# Table of maximum shift of a host atom, gap between filled and empty levels and defect formation energy for selenium interstitials

The table below lists maximum shift of a host atom, gap between filled and empty levels and defect formation energy for 11 selenium interstitials, calculated with PBEsol in VASP 6.6.1.

```
crystal     crystal structure                             defect  max. shift of a host atom (Å)  gap between filled and empty levels (eV)  defect formation energy (eV)
SnSeS                  I4_1md  Se interstitial, cell of 25 atoms                           0.98                                      0.00                           1.1
Be4TeSe3                P-43m  Se interstitial, cell of 33 atoms                           1.12                                      1.78                           2.6
MgCd5Se3S3                 Pm  Se interstitial, cell of 25 atoms                           1.35                                      0.55                           1.7
Cd3TeSeS                 P3m1  Se interstitial, cell of 25 atoms                           1.07                                      0.27                           1.4
InCuSe2                 P-4m2  Se interstitial, cell of 33 atoms                           1.30                                      0.03                           1.5
Zn4CdSe4S                 R3m  Se interstitial, cell of 31 atoms                           1.21                                      0.94                           1.6
Bi2SeO2                I4/mmm  Se interstitial, cell of 26 atoms                           1.10                                      0.69                           2.3
Cs2Se                    Pnma  Se interstitial, cell of 25 atoms                           1.04                                      1.96                           3.1
GaCu2BSe4                 I-4  Se interstitial, cell of 33 atoms                           0.91                                      0.72                           2.5
BaCu2Se2               I4/mmm  Se interstitial, cell of 26 atoms                           1.60                                      0.37                           1.7
Sn3TeSeS                 P3m1  Se interstitial, cell of 25 atoms                           0.96                                      0.00                           2.2
```

In most pairs of crystals, the one with the larger gap between filled and empty levels also has the higher defect formation energy. The Se interstitial in Zn4CdSe4S and the Se interstitial in Sn3TeSeS run against this tendency. The Se interstitial in Zn4CdSe4S has the larger gap between filled and empty levels, 0.94 eV against 0.00 eV, yet its defect formation energy is lower: 1.6 eV against 2.2 eV. All defects are neutral, and the energies refer to exchange of atoms with the pure elements.